Calculated values, PBE in VASP: maximum gap near the Fermi level and outward shift of the neighbours for 13 magnesium vacancies, one row per crystal.

| crystal | crystal structure | defect | max. gap near the Fermi level (eV) | mean outward shift of neighbours (Å) |
|---|---|---|---|---|
| Mg7Te6Se | R-3m | Mg vacancy (site 4 of 4), cell of 41 atoms | 0.391 | 0.0 |
| Mg3Zn2CdO6 | P3m1 | Mg vacancy (site 3 of 3), cell of 35 atoms | 1.154 | 0.3 |
| Mg3Zn5O8 | Pm | Mg vacancy (site 3 of 3), cell of 31 atoms | 1.472 | 0.3 |
| Mg2PCl | P3m1 | Mg vacancy (4-fold site), cell of 35 atoms | 1.687 | 0.1 |
| MgSe | rock salt | Mg vacancy, cell of 53 atoms | 1.851 | 0.1 |
| MgTe | zinc blende | Mg vacancy, cell of 31 atoms | 2.178 | −0.2 |
| Mg2GeO4 | P-3m1 | Mg vacancy (site 2 of 2), cell of 27 atoms | 2.986 | 0.1 |
| Mg4SiSnO8 | P2/m | Mg vacancy (5-fold site), cell of 27 atoms | 3.007 | 0.2 |
| Mg3ZnO4 | R-3m | Mg vacancy (site 1 of 2), cell of 31 atoms | 3.028 | 0.1 |
| MgSiN2 | Pna2_1 | Mg vacancy, cell of 31 atoms | 3.434 | 0.2 |
| Mg4NbAlO8 | I-4 | Mg vacancy, cell of 27 atoms | 3.442 | 0.3 |
| Mg5ZnO6 | P2/m | Mg vacancy (site 2 of 3), cell of 23 atoms | 3.543 | 0.1 |
| MgF2 | rutile | Mg vacancy, +1.5% biaxial strain in the (001) plane, cell of 23 atoms | 7.103 | 0.2 |

I get the smallest maximum gap near the Fermi level for the Mg vacancy in Mg7Te6Se (0.391 eV) and the largest maximum gap near the Fermi level for the Mg vacancy in MgF2 (7.103 eV). Sorting by the maximum gap near the Fermi level does not bring the outward shift of the neighbours into any recognisable order.